For 10 crystals that contain silicon, the density, mean nearest-neighbour distance and density of states near the Fermi level were calculated with PBE using GPAW 26.7.0, and the results are given below. The mean atomic mass followed from the formula and was not part of the calculated results.

| crystal | structure | density (g/cm³) | mean nearest-neighbour distance (Å) | mean atomic mass (u) | DOS within 0.2 eV of the Fermi level (states/eV per atom) |
|---|---|---|---|---|---|
| SiGe2C | R3m | 4.713 | 2.13 | 46 | 0.113 |
| TiTaSiGe | Cm | 8.522 | 2.59 | 82 | 0.500 |
| Pd2PtIrSi4 | Pm | 9.832 | 2.44 | 89 | 0.237 |
| Si9C | Cm | 2.426 | 2.19 | 26 | 0.038 |
| HfTa3Si2Ge2 | Pm | 11.553 | 2.59 | 115 | 0.573 |
| CoNiPtSi6 | I4mm | 6.277 | 2.36 | 53 | 0.167 |
| FeNiSi4 | R-3m | 4.769 | 2.32 | 38 | 0.431 |
| SiC | rock salt | 3.965 | 2.03 | 20 | 0.156 |
| PtIr2RuSi4 | Pm | 11.382 | 2.43 | 99 | 0.334 |
| Ni3RuSi4 | R3 | 6.782 | 2.39 | 49 | 0.350 |

Crystals with a larger mean nearest-neighbour distance mostly had a higher density as well. One exception was TiTaSiGe: its mean nearest-neighbour distance was larger than that of PtIr2RuSi4 (2.59 Å against 2.43 Å), yet its density was lower (8.522 g/cm³ against 11.382 g/cm³).

Densities calculated with PBE are usually slightly too low because the volumes are usually slightly larger than measured. It was not shown by calculations of this kind that all of these crystals can be made, and some exist only on paper.